## Computed formation energies for crystals of four elements

For 12 crystals of four elements, the table gives the formation energies as calculated with r2SCAN+D3(BJ) in GPAW. No calculation is needed for the mean atomic mass, which follows from the formula.

```
crystal       structure  formation energy (eV/atom)  mean atomic mass (u)
AlB4P2N3             Cm                       -0.54                 17.42
Al2In2SbN3         P3m1                       -0.59                 55.92
GeSnSeS3           P3m1                       -0.39                 61.08
NbW3SeS7             Cm                       -1.03                 78.98
Ti2WMoSe8         P-6m2                       -0.91                 83.94
WSnSe2S2          P-6m2                       -0.42                 87.44
TaNbW2Se8          Pmm2                       -0.78                106.11
GaIn7Te4Se4          Pm                       -0.53                106.23
Bi3SbSe4S2           Cm                       -0.41                112.87
W3MoTe5Se3           Pm                       -0.33                126.87
Bi2Sb2Te3Se3       C2/m                       -0.27                128.12
GaBi5Te5Se4        P3m1                       -0.31                137.90
```

Crystals with a higher mean atomic mass tend to have a higher formation energy as well. An exception is TaNbW2Se8: its mean atomic mass is higher than that of GeSnSeS3 (106.11 u against 61.08 u), yet its formation energy is lower (-0.78 eV/atom against -0.39 eV/atom). Among the crystals, 3 contain bismuth. Their mean formation energy is -0.33 eV/atom, that of the others -0.61 eV/atom.